Calculated minimum direct gaps of crystals that contain arsenic

For 12 crystals that contain arsenic, the minimum direct gaps were computed with HSE06@PBE using GPAW 26.7.0, and the results are collected in the following table. The geometries were taken from an earlier relaxation with PBEsol. The mean atomic mass listed for each crystal is fixed by its formula rather than computed.

| crystal | structure | mean atomic mass (u) | minimum direct gap (eV) |
|---|---|---|---|
| In2AsP | F-43m | 83.9 | 0.8 |
| Ga3SbAsP | Imm2 | 72.8 | 1.0 |
| SrZn2As2 | P-3m1 | 73.6 | 1.1 |
| Al7GaSb4As4 | Cm | 65.3 | 1.1 |
| Al6Sb5As | Pm | 70.5 | 1.4 |
| Al3Ga2InAs6 | Pm | 65.4 | 1.5 |
| Al3In3As5P | Cm | 69.2 | 1.5 |
| NaSrAs | P-62m | 61.8 | 1.7 |
| Ga3AsP2 | I-4m2 | 57.7 | 2.2 |
| Al2GaAsP2 | I-4m2 | 43.4 | 2.5 |
| NbAsO4 | Pna2_1 | 38.6 | 4.6 |
| CsKAs2F12 | P-1 | 34.4 | 7.8 |

Of the crystals listed, CsKAs2F12 has the largest minimum direct gap, 7.8 eV, and In2AsP has the smallest minimum direct gap, 0.8 eV. The mean atomic masses roughly run against the minimum direct gaps, with the lower mean atomic masses found mostly among the crystals of larger minimum direct gap. A counterexample is Al3In3As5P, whose minimum direct gap (1.5 eV) is larger than that of Al7GaSb4As4 (1.1 eV) but whose mean atomic mass (69.2 u) is higher than the value for Al7GaSb4As4 (65.3 u).